# Lattice parameter c, band gap and lattice parameter b of crystals of space group Cmmm

Below are lattice parameter c, band gap and lattice parameter b of 6 crystals of space group Cmmm. None of the values is measured. They were computed in the unnamed code with HSE12s. The mean atomic mass is not a calculated result. It follows from the formula.

| crystal | c (Å) | band gap (eV) | mean atomic mass (u) | b (Å) |
|---|---|---|---|---|
| SrCu2O3 | 3.51 | 0.00 | 43.78 | 11.40 |
| SrZn2O3 | 3.46 | 2.04 | 44.40 | 11.64 |
| BaZn3O4 | 3.86 | 1.95 | 49.68 | 11.33 |
| SrCd2O3 | 3.44 | 1.05 | 60.07 | 12.58 |
| TiTaMo4 | 4.45 | 0.00 | 102.10 | 9.61 |
| TaWMo4 | 4.46 | 0.00 | 124.77 | 9.50 |

The two orders are mirror images. The first crystal by lattice parameter b is the last by lattice parameter c, and so on through the table. TaWMo4 has the largest lattice parameter c in the table: 4.46 Å. SrCd2O3 has the smallest: 3.44 Å.